This table collects calculated density of states near the Fermi level, change in volume per atom and distance to the site's neighbours for 14 point defects in crystals that contain silver, obtained with r2SCAN in VASP 6.6.1.

| crystal | crystal structure | defect | DOS within 0.4 eV of the Fermi level (states/eV per atom) | change in volume (%) | mean distance to neighbours (Å) |
|---|---|---|---|---|---|
| Hf2Ag | I4/mmm | 5.56% Sc | 0.432 | 0.129 | 3.090 |
| In2Ag3Sn | P4/mmm | 8.33% Li | 0.322 | -0.495 | 3.060 |
| CuAg5Sn2 | P2_1/m | 25% Bi | 0.246 | 2.644 | 3.051 |
| RbIn6Ag4 | P-6m2 | 8.33% Hg | 0.328 | 1.165 | 3.028 |
| TiAg | P4/nmm | In-doped, cell of 32 atoms | 0.559 | 0.779 | 2.950 |
| NiAg2Sn | P4/nmm | 6.25% Cd | 0.410 | 0.712 | 2.929 |
| Al4Ag3 | R3m | Hg-doped, cell of 28 atoms | 0.255 | 1.403 | 2.902 |
| MgAg | CsCl type | In-doped, cell of 32 atoms | 0.266 | 0.544 | 2.901 |
| AgAu3 | Cu3Au type | Mg-doped, cell of 32 atoms | 0.282 | -0.135 | 2.891 |
| Ag | P6_3/mmc | 25% Pt | 0.326 | -4.298 | 2.853 |
| LaAl3Ag | I4mm | Sn-doped, cell of 45 atoms | 0.275 | 0.769 | 2.793 |
| CuAg | P4/nmm | 25% Cd | 0.269 | 7.750 | 2.785 |
| Cu3Ag | C2/m | 3.7% Pd | 0.288 | 0.839 | 2.664 |
| Ag5Pb2O6 | P-31m | 25% Al | 0.065 | -6.516 | 1.968 |

The density of states near the Fermi level does not follow the change in volume per atom in any clear way for these crystals. The 3 crystals that contain copper have a mean change in volume per atom of 3.744 %, while the others have one of -0.540 %.